The table below lists the mean nearest-neighbour distance and density of 13 crystals of three elements, calculated with PET-OMat-S in UPET. Unlike the other columns, the mean atomic mass follows from the formula alone and was not calculated.

\begin{tabular}{lrrrr}
\hline
crystal & structure & mean nearest-neighbour distance (Å) & density (g/cm³) & mean atomic mass (u) \\
\hline
InPt5Si & P4/mmm & 2.570 & 16.30 & 160 \\
NiAuSn2 & P3m1 & 2.635 & 10.11 & 123 \\
Co3Cu3Pt2 & P4mm & 2.549 & 12.51 & 95 \\
AlGa7Ag4 & Amm2 & 2.684 & 6.53 & 79 \\
CdSnP2 & P3m1 & 2.537 & 4.58 & 73 \\
Ga4As3P & P3m1 & 2.449 & 4.82 & 67 \\
MnFeCo2 & P4mm & 2.443 & 9.11 & 57 \\
Ga5In2P7 & R3m & 2.404 & 4.21 & 57 \\
Ti2SiGe & P2\_1/m & 2.531 & 5.24 & 49 \\
CrMoN2 & R-3m & 2.081 & 7.75 & 44 \\
SnSiO4 & P2 & 1.728 & 3.95 & 35 \\
Al3BP4 & Cm & 2.190 & 2.43 & 27 \\
Ti2Si3C5 & P3m1 & 1.932 & 3.44 & 24 \\
\hline
\end{tabular}

Crystals with a larger mean nearest-neighbour distance mostly have a higher mean atomic mass as well. Compared with InPt5Si, AlGa7Ag4 has the larger mean nearest-neighbour distance (2.684 Å against 2.570 Å), but its mean atomic mass, 79 u, is lower than the 160 u of InPt5Si. A close match in mean nearest-neighbour distance does not mean a close match in mean atomic mass: InPt5Si and Co3Cu3Pt2 have 2.570 Å and 2.549 Å, but 160 u and 95 u.